Using Quantum ESPRESSO with PBEsol, we calculated the volumes per atom for 6 crystals of space group P3m1. The table shows what came out. Note for the mean atomic mass: it comes from the formula alone, not from the calculations.

| crystal | volume per atom (Å³) | mean atomic mass (u) |
|---|---|---|
| ZrTiTaN3 | 10.50 | 60 |
| TaNb2Si3C6 | 12.11 | 44 |
| Hf3Nb3C4 | 13.84 | 86 |
| ZnHgO2 | 14.17 | 74 |
| Cu4BrCl3 | 19.25 | 55 |
| Al2BSb3 | 25.33 | 72 |

Of the crystals in the table, Al2BSb3 has the largest volume per atom, at 25.33 Å³, and ZrTiTaN3 has the smallest volume per atom, at 10.50 Å³. Sorting by mean atomic mass leaves the volume per atom without a clear pattern.